## Calculated values of shear modulus and maximum zone-centre phonon frequency without LO shift for crystals of space group P2/m

Here we gather the calculated shear modulus and maximum zone-centre phonon frequency without LO shift of 12 crystals of space group P2/m. Every value was obtained with PET-OMat-S using UPET.

| crystal | shear modulus (GPa) | max. phonon at Γ, no LO shift (cm⁻¹) |
|---|---|---|
| TiNb5 | 19.32 | 176.6 |
| Cd2Au3Pd2Si3 | 19.77 | 360.4 |
| CaScBiTe2Se2 | 22.17 | 214.9 |
| Ag2Au3Pd2Si3 | 22.57 | 377.1 |
| Co2CuAg3 | 28.56 | 211.4 |
| CoNiAu2Sn4 | 37.14 | 226.4 |
| Ti3Al2Cu | 47.77 | 342.4 |
| Ti2TaNbW4 | 53.03 | 255.8 |
| MnFe2Ni3 | 66.98 | 276.7 |
| Nb7MoN8 | 85.50 | 564.5 |
| TaNbC | 99.35 | 662.2 |
| WMoTeO9 | 105.59 | 907.8 |

WMoTeO9 stands out with a shear modulus of 105.59 GPa, the highest in the table, while the shear modulus of TiNb5, at 19.32 GPa, is the lowest. A general trend links the two properties, in that a higher maximum zone-centre phonon frequency without LO shift usually comes with a higher shear modulus. A counterexample is provided by Cd2Au3Pd2Si3, whose maximum zone-centre phonon frequency without LO shift of 360.4 cm⁻¹ is higher than the 226.4 cm⁻¹ of CoNiAu2Sn4, while its shear modulus (19.77 GPa) is nevertheless lower than the 37.14 GPa of CoNiAu2Sn4.

Calculations like these leave open whether every crystal listed here can be made. Some of them exist only on paper.